**Calculated ionisation energy, electron affinity and minimum direct gap of films that contain lead**

Here we give the ionisation energy, electron affinity and minimum direct gap of 10 films that contain lead. The values come from PBEsol calculations in VASP. We did not relax the structures again. They had been relaxed with PBE before.

```
crystal	crystal structure	film	ionisation energy (eV)	electron affinity (eV)	minimum direct gap (eV)
PbS(001)	rock salt	6.0 Å	4.567	3.0	1.6
BaSn2PbO6(100)	I-42m	5.8 Å	4.976	3.1	2.0
Pb2SeS(11-20)	R-3m	4.3 Å	4.851	3.2	1.8
SnPbO2(11-20)	R3m	7.6 Å	4.684	3.3	1.4
CaAl2SiPb(11-20)	P3m1	8.7 Å	3.733	3.5	0.4
CdPbTeS(11-20)	R3m	8.5 Å	5.312	3.6	1.8
Pb6SeS5(10-10)	P-3m1	3.7 Å	4.571	3.7	1.0
Sn4PbTe2S3(11-20)	R3m	8.6 Å	4.603	3.7	1.0
SnPb4Se5(100)	I4/mmm	8.8 Å	4.586	3.8	0.9
Sn4PbTe5(110)	I4/mmm	9.7 Å	4.338	3.9	0.4
```

The table shows a trend. When the minimum direct gap is larger, the ionisation energy is mostly higher too. Among the departures from this tendency is PbS(001). Its minimum direct gap of 1.6 eV exceeds the 1.0 eV of Sn4PbTe2S3(11-20), whereas its ionisation energy (4.567 eV) is lower than the 4.603 eV found for Sn4PbTe2S3(11-20).